Using VASP 6.6.1 with r2SCAN, formation energies were computed for 12 crystals of four elements, and these values make up the table below. Keep in mind that the mean atomic mass follows from the formula alone.

| crystal | structure | mean atomic mass (u) | formation energy (eV/atom) |
|---|---|---|---|
| Co3PdRuSi10 | Imm2 | 44.3 | -0.34 |
| Cd2Ge2Sb3P | C2 | 95.8 | -0.03 |
| Sr2ZrHfP4 | P-1 | 71.1 | -1.23 |
| CaZnGeSb2 | P-6m2 | 84.3 | -0.31 |
| Cu2HgSiS4 | Pmn2_1 | 60.5 | -0.50 |
| SrSn2PbO6 | Fm-3m | 62.8 | -2.03 |
| GaInSbAs | Pm | 95.3 | -0.27 |
| Al5NiCuRu3 | Pm | 56.0 | -0.71 |
| LaMgScO4 | P4/nmm | 38.9 | -3.34 |
| AlIn3Ag4Se8 | C2 | 89.7 | -0.58 |
| LaScNb2O8 | I-4 | 41.5 | -3.38 |
| AlIn3B2Sb6 | C222 | 93.6 | 0.12 |

Of all entries, AlIn3B2Sb6 shows the highest formation energy (0.12 eV/atom), while LaScNb2O8 shows the lowest (-3.38 eV/atom). Next, set formation energy against mean atomic mass. On the whole, the crystals with a higher formation energy are those with a higher mean atomic mass. Against the tendency, Co3PdRuSi10 combines a higher formation energy than Sr2ZrHfP4 (-0.34 eV/atom against -1.23 eV/atom) with a mean atomic mass that is lower (44.3 u against 71.1 u). Al5NiCuRu3 and SrSn2PbO6 do not follow the tendency either. Here Al5NiCuRu3 has the higher formation energy, at -0.71 eV/atom against -2.03 eV/atom for SrSn2PbO6, while its mean atomic mass is lower, with 56.0 u against 62.8 u. Splitting the table helps. For the 3 crystals that contain oxygen, the mean formation energy is -2.92 eV/atom, and for the remaining ones it is -0.43 eV/atom.